Listed below are the maximum shift of a host atom and defect formation energy of 10 point defects in crystals that contain tin. None of the values is taken from experiment: each was calculated with PET-OMAD-S, with UPET 0.3.1 used for the runs.

| crystal | crystal structure | defect | max. shift of a host atom (Å) | defect formation energy (eV) |
|---|---|---|---|---|
| Ge3Sn3N8 | Imm2 | Ge-on-Sn antisite (4-fold site), cell of 28 atoms | 0.12 | -0.281 |
| Si3Ge2Sn2C3 | R3m | Li interstitial, cell of 31 atoms | 0.14 | 0.132 |
| AlCu2Sn | P-6m2 | Cu-on-Sn antisite, cell of 32 atoms | 0.09 | 1.338 |
| Au5Sn | R32 | Au vacancy (next to 10 Au and 2 Sn), cell of 23 atoms | 0.12 | 0.366 |
| CuAgAu3Sn3 | Pm | Au vacancy (site 3 of 3), cell of 31 atoms | 0.68 | 0.962 |
| Ge7Sn | I-42m | Ge vacancy (site 3 of 3), cell of 31 atoms | 0.47 | 1.927 |
| GeSn2C | R3m | Sn-on-Ge antisite, cell of 28 atoms | 0.13 | 0.596 |
| Si4Ge5Sn | Imm2 | Si-on-Ge antisite (site 2 of 5), cell of 30 atoms | 0.04 | 0.028 |
| Si3Ge5Sn2 | R3m | Si vacancy (next to 4 Ge), cell of 29 atoms | 0.95 | 2.152 |
| Si7Ge4Sn | Cm | Si interstitial, cell of 25 atoms | 1.52 | 3.068 |

The largest maximum shift of a host atom in the table is found for the Si interstitial in Si7Ge4Sn, at 1.52 Å, and the smallest maximum shift of a host atom for the Si-on-Ge antisite in Si4Ge5Sn, at 0.04 Å. A tendency can be seen in the table: where the defect formation energy is higher, the maximum shift of a host atom is usually larger too. If the Cu-on-Sn antisite in AlCu2Sn is compared with the Li interstitial in Si3Ge2Sn2C3, the tendency is seen to be reversed. The defect formation energy of the Cu-on-Sn antisite in AlCu2Sn (1.338 eV) is higher than that of the Li interstitial in Si3Ge2Sn2C3 (0.132 eV), whereas its maximum shift of a host atom (0.09 Å) is smaller than that of the Li interstitial in Si3Ge2Sn2C3 (0.14 Å). Each defect is neutral, and its energy is calculated for atoms exchanged with the pure elements.